Data set: Debye temperature, lattice parameter c and band gap of crystals of space group R3c

The table below covers 13 crystals of space group R3c and gives the Debye temperature, lattice parameter c and band gap of each. PBEsol calculations in the unnamed plane-wave code supply every value.

| crystal | elastic Debye temperature (K) | c (Å) | band gap (eV) |
|---|---|---|---|
| AlGaO3 | 766 | 13.20 | 3.9 |
| LiTaO3 | 519 | 13.77 | 3.8 |
| GaInO3 | 491 | 13.80 | 1.7 |
| CdTiO3 | 479 | 13.64 | 2.5 |
| NaTaO3 | 451 | 13.61 | 2.8 |
| AlGaS3 | 449 | 16.43 | 1.6 |
| CdSnO3 | 447 | 14.06 | 0.8 |
| GdGaO3 | 441 | 13.12 | 3.2 |
| MgPbO3 | 429 | 14.36 | 1.0 |
| LuYO3 | 420 | 14.82 | 4.2 |
| AlInS3 | 385 | 16.81 | 1.6 |
| LiTaSe3 | 219 | 17.35 | 0.6 |
| InBiS3 | 193 | 17.84 | 1.3 |

The Debye temperature and the lattice parameter c tend to move in opposite directions: a higher Debye temperature usually comes with a smaller lattice parameter c. The tendency does not hold for GaInO3 and GdGaO3. Although GaInO3 has a higher Debye temperature (491 K, against 441 K for GdGaO3), its lattice parameter c of 13.80 Å is larger than the 13.12 Å of GdGaO3.